I ran PBEsol calculations in VASP for 8 crystals that contain niobium and collected their formation energy, mean nearest-neighbour distance and density in the table below.

| crystal | formation energy (eV/atom) | mean nearest-neighbour distance (Å) | density (g/cm³) |
|---|---|---|---|
| Ti3NbO8 (P6_3mc) | −2.9600 | 1.9516 | 4.35 |
| TiNbWMoO8 (Pm) | −2.4116 | 1.9564 | 6.89 |
| Y3NbO7 (Cmcm) | −3.4552 | 2.0770 | 5.56 |
| HfTaNb2N4 (R-3m) | −1.3849 | 2.1940 | 11.66 |
| NbCo4Ni3Si4 (Pm) | −0.4936 | 2.3160 | 7.61 |
| HfNbAlC (P-3m1) | −0.6636 | 2.3724 | 8.43 |
| TiNbCo4 (F-43m) | −0.2755 | 2.4556 | 8.74 |
| Sc2Nb2Al3GaSb4 (Cm) | −0.3183 | 2.8115 | 6.55 |

No crystal in the table exceeds TiNbCo4 in formation energy (−0.2755 eV/atom), and none falls below Y3NbO7 (−3.4552 eV/atom). In general, a higher formation energy goes with a larger mean nearest-neighbour distance in this set, with some exceptions. One exception is Ti3NbO8: its formation energy is higher than that of Y3NbO7 (−2.9600 eV/atom against −3.4552 eV/atom), yet its mean nearest-neighbour distance is smaller (1.9516 Å against 2.0770 Å). Taking only the 3 crystals that contain oxygen, I get a mean formation energy of −2.9423 eV/atom, compared with −0.6272 eV/atom for all other entries.